I calculated the maximum atomic spin moment and density of 15 crystals of space group Cmmm with PBEsol in VASP 6.6.1, and the table below lists the results. I did not calculate the mean atomic mass. It comes from the chemical formula alone.

\begin{tabular}{lrrr}
\hline
crystal & mean atomic mass (u) & max. spin moment of an atom (μB) & density (g/cm³) \\
\hline
Mg5CuO6 & 23.4 & 0.32 & 4.19 \\
VGaSe4 & 72.8 & 0.36 & 5.62 \\
Mn4AlGaB4 & 36.0 & 0.38 & 6.72 \\
Mn2GaB2 & 40.2 & 0.39 & 7.47 \\
HfTi3Se8 & 79.5 & 0.40 & 6.45 \\
Co2NiRu3 & 80.0 & 0.82 & 11.23 \\
NiCuCl4 & 44.0 & 1.06 & 3.89 \\
VFe & 53.4 & 1.47 & 7.73 \\
TlFe2 & 105.4 & 2.33 & 11.86 \\
Cr3WO8 & 39.0 & 2.49 & 6.48 \\
Fe9Pd2Pt & 75.9 & 2.64 & 10.20 \\
Fe2Co3Pt & 80.6 & 2.73 & 11.47 \\
Mn3GaCo4 & 58.8 & 2.74 & 8.76 \\
Mn2Ni9Pt & 69.4 & 3.15 & 10.38 \\
EuAg3Hg2 & 146.1 & 6.60 & 11.09 \\
\hline
\end{tabular}

As a rule, a higher mean atomic mass goes with a higher density in this table. Compare VGaSe4 with Mn2GaB2: the first has the higher mean atomic mass (72.8 u against 40.2 u) and still the lower density (5.62 g/cm³ against 7.47 g/cm³).

The lower density of VGaSe4 compared with Mn2GaB2 is explained by the room its atoms take up, 21.5 Å³ per atom against 8.9 Å³. That more than makes up for their greater mass. The mean atomic mass hardly differs between HfTi3Se8 (79.5 u) and Fe2Co3Pt (80.6 u), while the density does, 6.45 g/cm³ against 11.47 g/cm³.